Using VASP at the rev-vdW-DF2 level, we obtain the band gap and energy above the bulk of 12 sheets that contain boron, listed in the table.

```
crystal	form	band gap (eV)	energy above the bulk (J/m²)
NbBSe	2 layers	0.0	0.36
B2TeC	2 layers	0.0	0.65
BSb	single layer	0.4	0.29
B2SeC	single layer	0.6	0.43
BP	4 layers	0.7	0.37
BAs	single layer	0.8	0.31
B3P2N	single layer	0.9	0.38
B2AsN	2 layers	1.4	0.30
InB2N3	3 layers	2.1	0.43
AlB5N6	single layer	3.2	0.49
BN	single layer	4.3	0.35
B2O3	4 layers	4.7	0.28
```

The energy above the bulk does not follow the band gap in any clear way across these crystals.